### Band gaps of crystals of space group R-3c

The table lists 6 crystals of space group R-3c together with their band gaps, as calculated with PW91 in Quantum ESPRESSO. Before these calculations, we relaxed all structures with PBEsol. We did not calculate the mean atomic mass. It is simply worked out from the formula.

| crystal | band gap (eV) | mean atomic mass (u) |
|---|---|---|
| InF3 | 4.25 | 42.95 |
| LaAlO3 | 4.07 | 42.78 |
| GaF3 | 5.10 | 31.68 |
| ScF3 | 6.40 | 25.49 |
| AlF3 | 8.02 | 20.99 |
| Al2O3 | 6.15 | 20.39 |

None of the other crystals reaches the band gap of AlF3, which is 8.02 eV, and none goes below that of LaAlO3, which is 4.07 eV. As a rough rule here, the higher the mean atomic mass, the smaller the band gap. Compare InF3 with LaAlO3. The mean atomic mass is higher for InF3 (42.95 u against 42.78 u), but the band gap of InF3 is larger (4.25 eV against 4.07 eV).